### Band gap and effective electron mass across crystals of space group I-4

The table below covers 6 crystals of space group I-4. The band gap and effective electron mass in it were calculated with rSCAN, using VASP 6.6.1. We took the structures as relaxed with r2SCAN and then ran the calculations on them.

```
crystal     band gap (eV)  electron mass (mₑ)
AlInAg2Te4           1.02               0.105
In2CdSe4             1.41               0.146
In2CdS4              1.99               0.214
ZrHfSiGeO8           4.86               2.922
Hf2SiGeO8            5.22               1.416
GaPO4                5.49               0.548
```

Now compare effective electron mass with band gap: crystals with a larger effective electron mass mostly have a larger band gap too. If you compare ZrHfSiGeO8 with GaPO4, it goes against the trend. ZrHfSiGeO8 has the larger effective electron mass (2.922 mₑ against 0.548 mₑ), and still its band gap (4.86 eV) is smaller than that of GaPO4 (5.49 eV).